# Crystals that contain silicon: calculated volume per atom and density

Calculations with PBE in VASP 6.6.1 supply the volume per atom and density of the 13 crystals that contain silicon gathered in the following table.

```
crystal      structure  volume per atom (Å³)  density (g/cm³)
Ta2Si     antifluorite                 18.42             11.7
Hf3Si2F          P-6m2                 17.22              9.8
TaSi2           P6_422                 14.67              8.9
TaSi2             R-3m                 16.31              8.0
Ni3Si             Fmm2                 11.01              7.7
PtSiGe4          F-43m                 18.96              7.5
TiNi3Si4            R3                 12.57              5.6
SiC7              P3_1                  6.88              3.4
Si2P          P6_3/mmc                 14.46              3.3
Si5Ge           P6_3mc                 20.92              2.8
Si3Sb2Te        P4/mmm                 44.78              2.8
Si4C             F-43m                 16.74              2.5
BeSi             I-4m2                 14.93              2.1
```

Of the crystals listed, Si3Sb2Te has the largest volume per atom, 44.78 Å³, and SiC7 the smallest, 6.88 Å³. In this table the density and the volume per atom show no clear relation. For a crystal, the density follows from the mean atomic mass divided by the volume per atom. Taking u and Å³ as units, the factor 1.6605 gives the value in g/cm³.

Calculations with PBE usually overestimate volumes slightly compared with measurement, so the densities are slightly too low.